Crystals that contain chlorine: calculated minimum direct gaps

Listed are 18 crystals that contain chlorine with their minimum direct gaps, as calculated by LDA in FLEUR. Prior to these calculations, the structures had been relaxed with PBEsol. The mean atomic mass follows directly from the formula of each crystal and is not a calculated result.

\begin{tabular}{lrrr}
\hline
crystal & structure & minimum direct gap (eV) & mean atomic mass (u) \\
\hline
CaClF & P4/nmm & 5.372 & 31.5 \\
BaClF & P4/nmm & 5.100 & 63.9 \\
CsCl & CsCl type & 5.041 & 84.2 \\
Cs2NaLaCl6 & Fm-3m & 4.753 & 64.0 \\
Cs2LiLaCl6 & Fm-3m & 4.603 & 62.4 \\
RbCl & rock salt & 4.600 & 60.5 \\
Cs2NaScCl6 & Fm-3m & 3.857 & 54.6 \\
PbClF & P4/nmm & 3.235 & 87.2 \\
Cs2NaSbCl6 & Fm-3m & 3.092 & 62.3 \\
Rb2TeCl6 & Fm-3m & 2.653 & 56.8 \\
Rb2TiCl6 & Fm-3m & 2.044 & 47.9 \\
Cs2PtCl6 & Fm-3m & 1.868 & 74.8 \\
CuCl & rock salt & 1.772 & 49.5 \\
K2PtCl6 & Fm-3m & 1.608 & 54.0 \\
LaBi2ClO4 & P4/mmm & 1.491 & 82.0 \\
Ag2BrCl & Amm2 & 1.266 & 82.8 \\
Ca2SbCl & P3m1 & 1.248 & 59.3 \\
Ba2NCl & R-3m & 0.859 & 81.0 \\
\hline
\end{tabular}

No consistent tendency linking the mean atomic mass to the minimum direct gap is observed in the table. Averaged over the 3 crystals that contain fluorine, the minimum direct gap is 4.569 eV. For the remaining crystals the average is 2.717 eV. Of the crystals listed, CaClF has the largest minimum direct gap, at 5.372 eV, and Ba2NCl the smallest, at 0.859 eV. Nearly equal values of the mean atomic mass are found for Cs2NaScCl6 and K2PtCl6 (54.6 u, 54.0 u), but the minimum direct gap is clearly different (3.857 eV against 1.608 eV).